### Table of volume per atom, transverse speed of sound and elastic constant C33 for crystals that contain indium

The table below lists the volume per atom, transverse speed of sound and elastic constant C33 of 11 crystals that contain indium, all calculated with PET-MAD-S 1.6 in UPET.

```
crystal           volume per atom (Å³)  transverse speed of sound (km/s)  C33 (GPa)
In2SbAs (R3m)                    31.59                               2.0       89.2
GaIn2Sb2P (P3m1)                 29.75                               2.2       96.6
In5As4N (R3m)                    25.60                               2.1      126.7
GaInAs2 (P3m1)                   25.67                               2.4      129.2
AlInS3 (R3c)                     19.52                               3.2      142.6
AlInSbN (P3m1)                   21.57                               2.4      146.3
Ga3InSb2N2 (R3m)                 20.48                               1.9      148.7
GaIn4As2N3 (R3m)                 19.08                               2.1      185.6
Al3In3PN5 (P3m1)                 14.35                               3.3      276.1
GaInN2 (P4/mmm)                  11.09                               3.9      323.6
Lu2InN3 (P-3m1)                  12.93                               3.2      356.3
```

- In2SbAs has the largest volume per atom here, 31.59 Å³, while GaInN2 has the smallest volume per atom, 11.09 Å³.
- Crystals with a higher elastic constant C33 mostly have a smaller volume per atom.
- Not every pair fits. GaInAs2 has an elastic constant C33 of 129.2 GPa and In5As4N one of 126.7 GPa, so the elastic constant C33 of GaInAs2 is higher, but the volume per atom of GaInAs2 is larger: 25.67 Å³, compared with 25.60 Å³ for In5As4N.